Calculated volume per atom, bulk modulus, transverse speed of sound and Poisson's ratio for crystals that contain cobalt

Below, volume per atom, bulk modulus, transverse speed of sound and Poisson's ratio for 16 crystals that contain cobalt. All of it was calculated in LAMMPS at the EAM level.

| crystal | volume per atom (Å³) | bulk modulus (GPa) | transverse speed of sound (km/s) | Poisson's ratio |
|---|---|---|---|---|
| CoCu2Ag (P2) | 13.31 | 125.74 | 1.8 | 0.387 |
| Fe2Co3Ni2Pt7 (P4mm) | 12.79 | 221.90 | 1.9 | 0.375 |
| Fe6Co2Ni3Pt (Pm) | 11.45 | 149.73 | 2.1 | 0.369 |
| Ta4Co2WMo (P4/mmm) | 15.90 | 166.32 | 1.9 | 0.359 |
| Co2Ni3Pd2Pt (Pmm2) | 12.42 | 182.93 | 2.2 | 0.357 |
| Fe3CoNi2 (C2/m) | 11.36 | 139.58 | 2.4 | 0.346 |
| Fe8Co7Pd (P4/mmm) | 11.58 | 183.88 | 2.7 | 0.345 |
| Fe4Co3Ni (I4/mmm) | 11.41 | 172.39 | 2.7 | 0.341 |
| FeCo2Ni (P2/m) | 11.15 | 164.18 | 2.6 | 0.340 |
| CoCu3 (P6_3/mmc) | 11.75 | 133.11 | 2.5 | 0.323 |
| Fe6CoNi (Amm2) | 11.60 | 168.29 | 2.9 | 0.320 |
| CoCu (P4/nmm) | 11.51 | 135.82 | 2.5 | 0.316 |
| CoNiCu (C2) | 11.26 | 161.98 | 2.8 | 0.308 |
| Fe6Co (C2/m) | 11.63 | 175.49 | 3.1 | 0.307 |
| CoNi2Cu (P3m1) | 11.25 | 149.49 | 2.8 | 0.302 |
| CoMo3 (Immm) | 14.97 | 184.20 | 3.1 | 0.288 |

The Poisson's ratio spans from CoMo3, at 0.288, to CoCu2Ag, at 0.387. Poisson's ratio and transverse speed of sound roughly move against each other: where the Poisson's ratio is higher, the transverse speed of sound is mostly lower. Fe8Co7Pd breaks this: its Poisson's ratio is higher than that of CoCu3, 0.345 against 0.323, yet its transverse speed of sound is higher, 2.7 km/s against 2.5 km/s.